For 8 crystals of space group P3m1 that contain selenium, the lattice parameter a, net spin moment per atom and density of states near the Fermi level were calculated with rev-vdW-DF2 using VASP 6.6.1. The results are collected in the following table.

```
crystal,a (Å),net moment per atom (μB),DOS within 0.2 eV of the Fermi level (states/eV per atom)
CrTeSe,3.604,0.779,0.53
Cr2PtTe4Se2,3.847,0.577,0.43
CrMoSnSe6,3.590,0.246,0.43
FeReSe2S2,3.177,0.232,0.87
ZrVPtSe6,3.673,0.132,0.38
VPt2Se3S3,3.572,0.125,0.29
TiVPtSe6,3.585,0.124,0.41
VWSeS3,3.203,0.117,0.38
```

Of all crystals listed, CrTeSe shows the largest net spin moment per atom (0.779 μB). At the other end of the range stands VWSeS3, with 0.117 μB. The data suggest that density of states near the Fermi level and net spin moment per atom are linked, in the sense that a larger net spin moment per atom is mostly found together with a higher density of states near the Fermi level. Against this tendency, FeReSe2S2 has a higher density of states near the Fermi level than Cr2PtTe4Se2 (0.87 states/eV per atom and 0.43 states/eV per atom) but a smaller net spin moment per atom (0.232 μB and 0.577 μB). The 3 crystals that contain chromium have a mean net spin moment per atom of 0.534 μB, compared with 0.146 μB for the remaining ones.